## Overview of refractive index, density and volume per atom for crystals of four elements

For 9 crystals of four elements, the table lists refractive index, density and volume per atom. These are calculated values, obtained with r2SCAN in the unnamed code. Unlike the other values, the mean atomic mass does not depend on the calculations, only on the formula.

| crystal | mean atomic mass (u) | long-wavelength refractive index | density (g/cm³) | volume per atom (Å³) |
|---|---|---|---|---|
| AlAgSiSe4 (I-4) | 68.40 | 2.494 | 4.59 | 24.759 |
| Mg2Ge2AsP3 (C2) | 45.21 | 2.960 | 3.31 | 22.670 |
| Al3GaAsP3 (Cm) | 39.81 | 2.840 | 3.14 | 21.044 |
| BaSrTe4O12 (Amm2) | 51.52 | 2.033 | 5.94 | 14.411 |
| SiGe3Sn2N8 (Pm) | 42.53 | 2.279 | 5.30 | 13.330 |
| SiGeSnN4 (Pm) | 39.35 | 2.217 | 5.07 | 12.897 |
| Sr2MgWO6 (I4/m) | 47.94 | 2.013 | 6.44 | 12.364 |
| La2MgGeO6 (R-3) | 47.07 | 2.094 | 6.66 | 11.731 |
| LiMg4B3N6 (Im-3m) | 15.76 | 2.060 | 2.52 | 10.384 |

In most cases a larger volume per atom goes with a higher refractive index, although there are exceptions. Take BaSrTe4O12 and SiGeSnN4, which do not fit: the volume per atom of BaSrTe4O12 is larger (14.411 Å³, against 12.897 Å³ for SiGeSnN4), whilst its refractive index is lower (2.033, against 2.217).

Likewise, Sr2MgWO6 has a volume per atom of 12.364 Å³ and LiMg4B3N6 one of 10.384 Å³, so the volume per atom of Sr2MgWO6 is larger. Even so, the refractive index of Sr2MgWO6 (2.013) is lower than that of LiMg4B3N6 (2.060). Of all the crystals here, Mg2Ge2AsP3 has the highest refractive index (2.960) and Sr2MgWO6 the lowest (2.013).